Calculated mean nearest-neighbour distance and surface energy for films with (010) faces

We calculated the mean nearest-neighbour distance and surface energy of 6 films with (010) faces with PET-OMat-S, using UPET. The results are summarized in the table.

<table>
<tr><th>crystal</th><th>crystal structure</th><th>film</th><th>mean nearest-neighbour distance (Å)</th><th>surface energy (J/m²)</th></tr>
<tr><td>CaV2O6(010)</td><td>C2/m</td><td>3.7 Å</td><td>1.7787</td><td>0.382</td></tr>
<tr><td>MoCS(010)</td><td>Cmc2_1</td><td>20.2 Å</td><td>1.8803</td><td>0.451</td></tr>
<tr><td>ScOF(010)</td><td>P2_1/c</td><td>5.1 Å</td><td>1.9673</td><td>1.804</td></tr>
<tr><td>MnCoP2(010)</td><td>Pmn2_1</td><td>10.2 Å</td><td>2.2515</td><td>2.235</td></tr>
<tr><td>Fe3Co2Ni(010)</td><td>Cmmm</td><td>17.5 Å</td><td>2.4410</td><td>2.359</td></tr>
<tr><td>Fe3CoNiPd(010)</td><td>Amm2</td><td>5.3 Å</td><td>2.4545</td><td>2.143</td></tr>
</table>

The mean nearest-neighbour distance is largest for Fe3CoNiPd(010) and smallest for CaV2O6(010), with values of 2.4545 Å and 1.7787 Å. In most cases, a crystal whose surface energy is higher also has a larger mean nearest-neighbour distance. For MnCoP2(010) and Fe3CoNiPd(010), the relation is reversed. The surface energy of MnCoP2(010) is higher (2.235 J/m² against 2.143 J/m²), but its mean nearest-neighbour distance is smaller (2.2515 Å against 2.4545 Å).